### Computed entropy at 298 K, c-axis thermal expansion coefficient at 300 K and formation energy for a set of crystals of three elements

Using UPET at the PET-OMAD-S level, we have calculated the entropy at 298 K, c-axis thermal expansion coefficient at 300 K and formation energy of 14 crystals of three elements. The results are collected in the table below.

```
crystal	entropy at 298 K (J/(K·mol of atoms))	c-axis thermal expansion coefficient at 300 K (×10⁻⁶/K)	formation energy (eV/atom)
NaInS2 (R-3m)	32	25.73	-0.9140
ZrTiN2 (R-3m)	18	6.87	-1.9226
TiVC2 (P-6m2)	13	4.96	-0.4862
TiSiSe (P4/nmm)	25	7.17	-0.9691
KMgSb (P4/nmm)	40	27.40	-0.6019
Ga2SbAs (P-4m2)	36	10.44	-0.1950
HfTaN2 (P-3m1)	23	-2.13	-1.3189
Hf2TaC3 (P-3m1)	20	5.52	-0.9529
HfMoC2 (P-3m1)	22	1.91	-0.1676
CdGeN2 (R3m)	23	-2.46	0.1989
NaLi5Sb2 (P3m1)	30	27.58	-0.5958
MgCdSe2 (R-3m)	40	27.31	-0.8465
Al2SbP (R-3m)	33	76.63	-0.1712
ZrWC2 (P-6m2)	18	8.67	-0.2098
```

Across the table, the c-axis thermal expansion coefficient at 300 K spans from -2.46 ×10⁻⁶/K in CdGeN2 up to 76.63 ×10⁻⁶/K in Al2SbP. In broad terms, the c-axis thermal expansion coefficient at 300 K tends to be larger where the entropy at 298 K is higher. Comparing HfTaN2 with ZrTiN2 illustrates a departure from the trend. With an entropy at 298 K of 23 J/(K·mol of atoms) against 18 J/(K·mol of atoms), HfTaN2 might be expected to follow the pattern, yet its c-axis thermal expansion coefficient at 300 K of -2.13 ×10⁻⁶/K is smaller than the 6.87 ×10⁻⁶/K found for ZrTiN2. Likewise, CdGeN2 exceeds ZrWC2 in entropy at 298 K, with a higher value of 23 J/(K·mol of atoms) against 18 J/(K·mol of atoms), whilst its c-axis thermal expansion coefficient at 300 K of -2.46 ×10⁻⁶/K is smaller than the 8.67 ×10⁻⁶/K obtained for ZrWC2.